The table summarizes r2SCAN+D3(BJ) results from VASP 6.6.1 for the band gaps of 8 crystals that contain indium. Before these calculations, all structures were relaxed with PBE+D3(BJ). Only the mean atomic mass is not computed here. It is fixed by the formula of each crystal.

| crystal | band gap (eV) | mean atomic mass (u) |
|---|---|---|
| InB6N7 (Fmm2) | 3.4 | 19.8 |
| In2CdSiO6 (P-6m2) | 0.0 | 46.6 |
| In2CdSnO6 (P-6m2) | 0.0 | 55.7 |
| InS (C2/m) | 1.2 | 73.4 |
| InAgSeO (Pmm2) | 0.0 | 79.4 |
| In4Se3S (P3m1) | 0.9 | 91.0 |
| InSe (rock salt) | 0.0 | 96.9 |
| In2TeSe (Cm) | 0.6 | 109.1 |

We find no consistent pattern linking the band gap to the mean atomic mass in this table. Taken as a group, the 3 crystals that contain oxygen show a mean band gap of 0.0 eV. For the remaining crystals the mean is 1.2 eV.